# Calculated formation energy and volume per atom of crystals that contain osmium

Below are calculated values for 20 crystals that contain osmium. The table gives the formation energy and volume per atom, computed with PBE in SIESTA.

| crystal | structure | formation energy (eV/atom) | volume per atom (Å³) |
|---|---|---|---|
| Zn4GaInOs2 | R-3m | 0.30 | 15.18 |
| Zn4GaAgOs2 | R-3m | 0.20 | 14.55 |
| Pt2Os | Immm | 0.15 | 15.07 |
| MgZn4GaOs2 | R-3m | 0.14 | 14.56 |
| OsSb2 | Pnnm | 0.11 | 22.53 |
| OsAs2 | Pnnm | -0.10 | 17.78 |
| LuYMgOs | F-43m | -0.17 | 21.41 |
| RbOs2S6 | Fd-3m | -0.25 | 24.52 |
| Nb3Os | Pm-3n | -0.27 | 17.26 |
| LuYCuOs | F-43m | -0.28 | 19.45 |
| CsOs2S6 | Fd-3m | -0.28 | 24.97 |
| LuYAgOs | F-43m | -0.30 | 20.74 |
| OsSi | P2_13 | -0.33 | 13.79 |
| LuYZnOs | F-43m | -0.34 | 20.08 |
| LuYAuOs | F-43m | -0.50 | 20.61 |
| OsP2 | Pnnm | -0.51 | 15.03 |
| ZrOs | CsCl type | -0.56 | 17.73 |
| RuOsP4 | P2_1/c | -0.58 | 15.00 |
| HfOs | CsCl type | -0.68 | 17.37 |
| LiOsO3 | R-3c | -1.48 | 10.06 |

Of all crystals in the table, Zn4GaInOs2 has the highest formation energy and LiOsO3 the lowest. Across these crystals, the formation energy says little about the volume per atom. Down the group, the formation energy falls without a break: LuYCuOs -0.28 eV/atom, LuYAgOs -0.30 eV/atom, LuYAuOs -0.50 eV/atom.